## Volume per atom, band gap, density and maximum atomic spin moment of crystals that contain oxygen from calculation

Calculated volume per atom, band gap, density and maximum atomic spin moment of 6 crystals that contain oxygen are collected in the table. All values were obtained with PBEsol in GPAW.

```
crystal	volume per atom (Å³)	band gap (eV)	density (g/cm³)	max. spin moment of an atom (μB)
CrRh2O4 (spinel)	10.99	0.0	6.95	2.644
Al2FeBiO6 (R3)	10.26	0.7	6.71	3.901
La3TiAl2O9 (P4/mmm)	11.24	0.0	6.53	0.403
SrNi2O3 (Cmmm)	12.69	0.0	5.52	0.316
ZrMnO3 (R-3)	11.97	1.9	5.39	4.283
RbVO2 (P4/mmm)	14.34	0.0	4.88	2.252
```

A larger volume per atom is, in most cases, accompanied by a lower density. CrRh2O4 departs from this trend. Its volume per atom is larger than that of Al2FeBiO6 (10.99 Å³ against 10.26 Å³), yet its density is higher (6.95 g/cm³ against 6.71 g/cm³). The higher density of CrRh2O4 follows from its heavier atoms: the mean atomic mass is 46.0 u for CrRh2O4 and 41.5 u for Al2FeBiO6. This outweighs its larger volume per atom. Values of the volume per atom lie between 10.26 Å³, for Al2FeBiO6, and 14.34 Å³, for RbVO2.